### Calculated electronic permittivity, minimum direct gap and volume per atom of crystals that contain germanium

These are calculated values, not measured ones: electronic permittivity, minimum direct gap and volume per atom for 7 crystals that contain germanium, computed with r2SCAN using the unnamed code.

```
crystal     structure  electronic relative permittivity  minimum direct gap (eV)  volume per atom (Å³)
ZrSi3Ge2N8         Cc                               4.7                     3.46                12.133
HfSi3Ge2N8         Cc                               4.6                     3.54                12.073
Si3Ge2SnN8         Cc                               4.5                     3.35                12.002
Si2GeSn3N8         Cm                               6.3                     1.60                10.982
Li2GeF6          P321                               2.0                     7.55                10.264
GeO2           rutile                               4.0                     2.51                 9.305
SiGeO4         I4_1md                               3.6                     4.02                 8.542
```

Of all entries, Li2GeF6 has the largest minimum direct gap (7.55 eV), while the minimum direct gap of Si2GeSn3N8 is smallest (1.60 eV). The minimum direct gap and the electronic permittivity tend to move in opposite directions in this table.

The trend breaks for ZrSi3Ge2N8 and GeO2. Although ZrSi3Ge2N8 has the larger minimum direct gap of the two (3.46 eV and 2.51 eV), its electronic permittivity is higher, at 4.7 against 4.0. Split the table into the 4 crystals that contain nitrogen and the others: the mean minimum direct gap is 2.99 eV for the first group and 4.69 eV for the second.